# Results for sheets that contain magnesium: minimum direct gap and ionisation energy

For 7 sheets that contain magnesium we compute the minimum direct gap and ionisation energy with r2SCAN in VASP 6.6.1. The table gives the values. A relaxation with PBE+D3(BJ) precedes these calculations and fixes the structures.

\begin{tabular}{lrrr}
\hline
crystal & form & minimum direct gap (eV) & ionisation energy (eV) \\
\hline
MgCdCl4 & single layer & 4.951 & 8.296 \\
MgAl2H8 & 3 layers & 5.508 & 8.115 \\
MgIBr & single layer & 4.305 & 6.462 \\
MgGeBr6 & 2 layers & 1.833 & 7.434 \\
MgIn2Se4 & 2 layers & 1.044 & 5.607 \\
MgCl2 & single layer & 7.005 & 8.635 \\
Mg2H2O3 & 2 layers & 3.483 & 4.023 \\
\hline
\end{tabular}

The table shows a tendency for the minimum direct gap to increase with the ionisation energy. A comparison of MgCdCl4 and MgAl2H8 runs against this tendency. MgCdCl4 has the higher ionisation energy of the two (8.296 eV against 8.115 eV), while its minimum direct gap (4.951 eV) is smaller than that of MgAl2H8 (5.508 eV).